Calculated maximum atomic spin moment and gap between filled and empty levels of tellurium-doped crystals

Calculations with PBEsol in GPAW 26.7.0 gave the maximum atomic spin moment and gap between filled and empty levels shown here. The set covers 7 tellurium-doped crystals. Structures come from an earlier relaxation with PBE.

```
crystal   crystal structure                                                             defect  max. spin moment of an atom (μB)  gap between filled and empty levels (eV)
TlCl              rock salt                                         Te-doped, cell of 32 atoms                              0.24                                      0.00
PbICl                  Pnma                                         Te-doped, cell of 24 atoms                              0.26                                      0.00
MgI2                      –                                  Te-doped, sheet, cell of 36 atoms                              0.28                                      0.00
BaIF                 P4/nmm                                         Te-doped, cell of 24 atoms                              0.33                                      0.15
BaClF                P4/nmm                                         Te-doped, cell of 24 atoms                              0.34                                      0.15
Cs2HfCl6              Fm-3m                                         Te-doped, cell of 36 atoms                              0.35                                      0.00
MgCl2              P4_2/mnm  Te-doped, −1% biaxial strain in the (001) plane, cell of 24 atoms                              0.37                                      0.81
```

The maximum atomic spin moment is largest for Te-doped MgCl2 and smallest for Te-doped TlCl. The two values are 0.37 μB and 0.24 μB. In most cases, where the gap between filled and empty levels is larger, the maximum atomic spin moment is larger. Te-doped BaIF goes against this. Its gap between filled and empty levels is larger than that of Te-doped Cs2HfCl6 (0.15 eV against 0.00 eV). Yet its maximum atomic spin moment is smaller (0.33 μB against 0.35 μB).